## Computed volume per atom and density for crystals of three elements

This table lists the volume per atom and density of 11 crystals of three elements, calculated with PET-OMat-S in UPET 0.3.1. No calculation is needed for the mean atomic mass, since the formula fixes it.

\begin{tabular}{lrrrr}
\hline
crystal & structure & mean atomic mass (u) & volume per atom (Å³) & density (g/cm³) \\
\hline
BaMoS4 & I4\_1/a & 60.3 & 29.10 & 3.439 \\
In2Ni3Sb2 & Cm & 92.7 & 18.20 & 8.463 \\
TbGa5Co & P4/mmm & 80.9 & 17.52 & 7.672 \\
SnPbCl4 & Pmn2\_1 & 78.0 & 28.85 & 4.487 \\
LiInSe2 & R-3m & 69.9 & 22.19 & 5.232 \\
W3P2C & R32 & 104.2 & 13.31 & 13.006 \\
Cd3Cu2P10 & R3m & 51.6 & 19.89 & 4.307 \\
ZnCdO2 & Pmc2\_1 & 52.4 & 14.56 & 5.982 \\
ZrTiO4 & R-3m & 33.8 & 10.32 & 5.446 \\
SrHfO3 & Cmcm & 62.8 & 13.89 & 7.510 \\
FeCoNi2 & Pmm2 & 58.0 & 10.98 & 8.778 \\
\hline
\end{tabular}

Among these, BaMoS4 has the largest volume per atom (29.10 Å³) and ZrTiO4 has the smallest volume per atom (10.32 Å³). Crystals with a higher density tend to have a smaller volume per atom. In2Ni3Sb2 doesn't follow this tendency: its density is higher than that of ZrTiO4 (8.463 g/cm³ against 5.446 g/cm³), yet its volume per atom is larger (18.20 Å³ against 10.32 Å³). Although its atoms take up more room, In2Ni3Sb2 is denser than ZrTiO4. This comes down to atomic mass: the average is 92.7 u for In2Ni3Sb2 and 33.8 u for ZrTiO4. Density is mean atomic mass over volume per atom, and here the difference in mass outweighs the difference in volume. On average, the volume per atom is 12.92 Å³ for the 3 crystals that contain oxygen and 20.00 Å³ for the rest.